Calculations with r2SCAN in the unnamed code give the work function and surface energy shown here. The set holds 14 films that contain molybdenum.

| crystal | crystal structure | film | work function (eV) | surface energy (J/m²) |
|---|---|---|---|---|
| BaMo3Se3(10-10) | P6_3/m | 7.7 Å | 2.52 | 0.4 |
| WMoN2(110) | Pmm2 | 9.1 Å | 3.82 | 1.8 |
| TaMo(100) | Cmmm | 11.3 Å | 3.83 | 3.5 |
| Ta3WMo2(101) | P4/mmm | 12.1 Å | 3.83 | 3.4 |
| TaMoCN(11-20) | P3m1 | 8.8 Å | 3.86 | 2.7 |
| NbW2Mo3(100) | C2/m | 19.0 Å | 4.08 | 3.9 |
| Ta2Mo2CN(100) | I-4m2 | 6.5 Å | 4.10 | 2.2 |
| TiNbMo2(010) | Imm2 | 4.5 Å | 4.37 | 2.6 |
| WMo2C3(11-20) | P-6m2 | 8.6 Å | 4.41 | 3.7 |
| WMo(010) | Imma | 4.4 Å | 4.51 | 3.1 |
| Ta4WMo5(110) | P4/mmm | 9.0 Å | 4.59 | 3.0 |
| Al3Ru4Mo(100) | I4/mmm | 4.2 Å | 4.77 | 2.6 |
| Ru3Mo(0001) | P6_3/mmc | 6.4 Å | 4.84 | 2.7 |
| InMoO4(010) | Cmmm | 13.6 Å | 4.93 | 0.8 |

Work function spans from 2.52 eV for BaMo3Se3(10-10) to 4.93 eV for InMoO4(010). So InMoO4(010) has the largest work function and BaMo3Se3(10-10) the smallest work function. No clear link between surface energy and work function appears here.